Calculations with rVV10 in the unnamed plane-wave code give the formation energy, maximum zone-centre phonon frequency without LO shift, lattice parameter a and minimum direct gap of the 6 crystals of space group R3 listed in the table below.

```
crystal,formation energy (eV/atom),"max. phonon at Γ, no LO shift (cm⁻¹)",a (Å),minimum direct gap (eV)
Hf3SeS5,-1.63,311.72,6.39,1.456
Zr3SeS5,-1.64,304.76,6.45,1.262
Sn3SeS5,-0.46,303.51,6.53,0.982
GaAsP2Te6,0.08,363.01,7.23,0.501
PtIClO8,0.02,1132.69,5.03,0.400
Mo3Te5Se,-0.16,284.38,6.23,0.320
```

Crystals with a larger minimum direct gap tend to have a lower formation energy, though the rule is not without exceptions. GaAsP2Te6 is an exception: its minimum direct gap is larger than that of Mo3Te5Se (0.501 eV against 0.320 eV), yet its formation energy is higher, 0.08 eV/atom against -0.16 eV/atom. Averaged over the 3 crystals that contain sulfur, the formation energy comes to -1.24 eV/atom, compared with -0.02 eV/atom for the rest. The formation energy spans a range from -1.64 eV/atom for Zr3SeS5 up to 0.08 eV/atom for GaAsP2Te6.